Computed minimum direct gap, ionisation energy and electron affinity for a set of sheets that contain tellurium

Listed in the table are the minimum direct gap, ionisation energy and electron affinity of 10 sheets that contain tellurium, computed with LDA using the SIESTA 5.4.2 code. The structures themselves come from an earlier relaxation with rev-vdW-DF2, not from the method used for the properties.

```
crystal             form  minimum direct gap (eV)  ionisation energy (eV)  electron affinity (eV)
GaBi2SbTe6  single layer                    0.681                   5.280                     5.0
WTeSe       single layer                    1.216                   5.125                     3.9
MoTe2           2 layers                    1.069                   5.090                     4.1
WMoTe4          2 layers                    1.042                   5.070                     4.0
GeBi2Te4        2 layers                    0.637                   5.032                     4.4
GeSnSb4Te8  single layer                    0.800                   4.988                     4.4
WTe2            2 layers                    1.060                   4.922                     3.9
GeBiSbTe4       2 layers                    0.522                   4.922                     4.4
SnSb2Te4        2 layers                    0.363                   4.870                     4.5
W2Te3Se         2 layers                    1.098                   4.807                     3.8
```

- If you sort the table by minimum direct gap, you will find that a larger minimum direct gap generally means a smaller electron affinity.
- Look at GaBi2SbTe6 and GeBiSbTe4 to see that the rule is not strict: GaBi2SbTe6 has a larger minimum direct gap (0.681 eV against 0.522 eV), but a larger electron affinity (5.0 eV against 4.4 eV).
- The mean minimum direct gap is 0.592 eV for the 4 crystals that contain antimony and 1.020 eV for all other crystals in the table.